This table holds calculated formation energy and mean nearest-neighbour distance of 13 crystals of space group Fd-3m. Method: PBEsol, program: unnamed code.

```
crystal	formation energy (eV/atom)	mean nearest-neighbour distance (Å)
Co3O4	-1.0635	1.898
ScTaC2	-0.7664	2.232
Zr2C	-0.7108	2.276
Ta2C	-0.5108	2.168
Ni3S4	-0.4922	2.180
Nb2C	-0.4644	2.168
V2C	-0.4393	1.995
GeSnTe2	-0.1836	3.014
Si3P4	-0.0530	2.307
CsIn	-0.0215	3.632
InSn	-0.0043	3.325
PbS2	-0.0020	2.675
Si3Sb4	0.3462	2.633
```

The mean nearest-neighbour distance is largest for CsIn, at 3.632 Å, and smallest for Co3O4, at 1.898 Å. Crystals with a larger mean nearest-neighbour distance mostly have a higher formation energy as well. The trend fails for ScTaC2 against V2C. Mean nearest-neighbour distance: 2.232 Å and 1.995 Å. Formation energy: -0.7664 eV/atom and -0.4393 eV/atom. So ScTaC2 has the larger mean nearest-neighbour distance, yet its formation energy is lower. Zr2C and Nb2C likewise go against the tendency. The mean nearest-neighbour distance of Zr2C is larger (2.276 Å against 2.168 Å), and still its formation energy is lower (-0.7108 eV/atom against -0.4644 eV/atom).